Crystals of space group Cm: band gap and formation energy

We look at 8 crystals of space group Cm. Their band gap and formation energy were calculated with r2SCAN+D3(BJ). The code was GPAW. The mean atomic mass is not a calculated result. It follows from the formula.

```
crystal,mean atomic mass (u),band gap (eV),formation energy (eV/atom)
Ta2W2TeSe7,117.50,0.00,-0.6915
HfPt2TeSeS4,100.38,0.00,-0.8037
Pt8Te3Se5,146.14,0.00,-0.3479
TaMo3TeS7,68.40,0.00,-1.0220
BiSb3Se6,104.81,0.28,-0.3108
GaSb3Te2Se4,100.61,0.29,-0.2582
TiPt2Se4S2,90.89,0.61,-0.7353
ZrHf2Se5S,97.24,0.81,-1.6233
```

Compare mean atomic mass and formation energy. In most cases, the crystal with the higher mean atomic mass also has the higher formation energy. The tendency does not hold for Ta2W2TeSe7 and GaSb3Te2Se4. The mean atomic mass is 117.50 u for Ta2W2TeSe7 and 100.61 u for GaSb3Te2Se4. The formation energy is -0.6915 eV/atom for Ta2W2TeSe7 and -0.2582 eV/atom for GaSb3Te2Se4, so lower for Ta2W2TeSe7. The highest formation energy in the table belongs to GaSb3Te2Se4. The lowest belongs to ZrHf2Se5S.